The table lists the density and lattice parameter a of 6 crystals of space group P3m1 that contain selenium, calculated with CHGNet 0.3.0+D3(BJ) in the chgnet package. Unlike the other values, the mean atomic mass was not calculated but taken from the formula.

| crystal | mean atomic mass (u) | density (g/cm³) | a (Å) |
|---|---|---|---|
| Mo2Te3Se | 108.9 | 7.81 | 3.4493 |
| ZnCdSe2 | 83.9 | 5.47 | 4.0654 |
| YGaSe3 | 79.1 | 4.93 | 3.9767 |
| Mg2Zn3CdSe6 | 69.2 | 4.66 | 4.0540 |
| Ga4Se3S | 68.5 | 4.94 | 3.7273 |
| Mg3Te2Se | 67.8 | 3.72 | 4.3593 |

Crystals with a larger lattice parameter a tend to have a lower density, though not without exceptions. One departure from this is found for ZnCdSe2 compared with YGaSe3. The lattice parameter a is larger for ZnCdSe2 (4.0654 Å against 3.9767 Å), but the density is higher (5.47 g/cm³ against 4.93 g/cm³). Values of the lattice parameter a range from 3.4493 Å for Mo2Te3Se to 4.3593 Å for Mg3Te2Se.